Using VASP with rev-vdW-DF2, the change in volume per atom and distance to the site's neighbours were calculated for 18 point defects in crystals that contain tin. The table below shows what came out.

```
crystal     crystal structure                                            defect  change in volume (%)  mean distance to neighbours (Å)
SnF4                   I4/mmm     5% O, +0.8% biaxial strain in the (001) plane                  0.53                            1.970
GeSnO2                 P4/nmm                         N-doped, cell of 32 atoms                 −0.99                            2.165
SnCl2                    Pnma                         O-doped, cell of 24 atoms                  1.29                            2.168
SnO                    P4/nmm                                            25% Sb                 −5.96                            2.188
Sn5PbO6                  P4mm                                            10% Bi                 −2.65                            2.243
Mo3SnS8                 P-6m2                                          16.7% Re                  0.19                            2.402
SiSn2S4                P2_1/c                        Au-doped, cell of 28 atoms                  0.04                            2.477
Si2Ge5Sn                 P3m1                        As-doped, cell of 32 atoms                 −0.97                            2.541
Sn5Se7S3                 P3m1                                           14.3% P                 −2.63                            2.551
HfSnSe4                 P-3m1                        Ga-doped, cell of 36 atoms                 −1.82                            2.632
PtSn2SeS5                P3m1                                            25% Sb                  0.40                            2.703
HfSnSe2S2                P3m1                        In-doped, cell of 24 atoms                 −0.09                            2.735
WSnTe4                  P-6m2                                          6.25% Sb                 −0.97                            2.763
SnSe                   I4/mmm  25% Al, +0.75% biaxial strain in the (001) plane                 −4.77                            2.823
PtSn2Se2S4              P-3m1                        Br-doped, cell of 36 atoms                  2.35                            2.884
Sn2Sb2Te5                 R3m                                            25% Mg                 −2.99                            2.973
GeSnTeS                   R3m                        Bi-doped, cell of 28 atoms                  1.72                            3.035
Ge4SnTe5                  R3m                                           6.67% I                 −0.06                            3.246
```

The distance to the site's neighbours and the change in volume per atom show no clear connection in these results. The change in volume per atom spans a range from −5.96 % for SnO with 25% Sb up to 2.35 % for Br-doped PtSn2Se2S4. These are the smallest and largest values in the table.